### Table of electron affinity, band gap and ionisation energy, films with (11-20) faces

Here are electron affinity, band gap and ionisation energy of 10 films with (11-20) faces. Every number comes from a PBE0@PBE calculation in GPAW 26.7.0. Before these calculations, all crystal structures were relaxed with PBEsol.

\begin{tabular}{lrrrrr}
\hline
crystal & crystal structure & film & electron affinity (eV) & band gap (eV) & ionisation energy (eV) \\
\hline
InBSbP(11-20) & P3m1 & 5.8 Å & 4.17 & 1.4 & 5.528 \\
LiTaO3(11-20) & R3c & 7.7 Å & 2.93 & 5.7 & 8.599 \\
In2AsP(11-20) & P3m1 & 4.2 Å & 2.97 & 3.2 & 6.166 \\
Al2AsP(11-20) & R3m & 9.9 Å & 4.15 & 2.1 & 6.277 \\
SnPbSeS(11-20) & R3m & 6.3 Å & 3.53 & 1.3 & 4.799 \\
TlBiTeSe(11-20) & R3m & 8.7 Å & 3.26 & 1.9 & 5.191 \\
Si(11-20) & P6\_3/mmc & 15.3 Å, H-capped & 3.08 & 2.1 & 5.186 \\
AlGaSbP(11-20) & R3m & 4.1 Å & 3.07 & 3.0 & 6.071 \\
BeCdSeS(11-20) & R3m & 5.8 Å & 3.09 & 3.9 & 6.995 \\
MgZnO2(11-20) & R-3m & 4.5 Å & 3.47 & 2.7 & 6.121 \\
\hline
\end{tabular}

As band gap goes up, electron affinity mostly goes down: entries with a larger band gap usually show a smaller electron affinity. BeCdSeS(11-20) goes against this: its band gap is larger than that of AlGaSbP(11-20) (3.9 eV against 3.0 eV), yet its electron affinity is larger (3.09 eV against 3.07 eV). Of all entries, InBSbP(11-20) has the largest electron affinity, at 4.17 eV. LiTaO3(11-20) has the smallest, at 2.93 eV.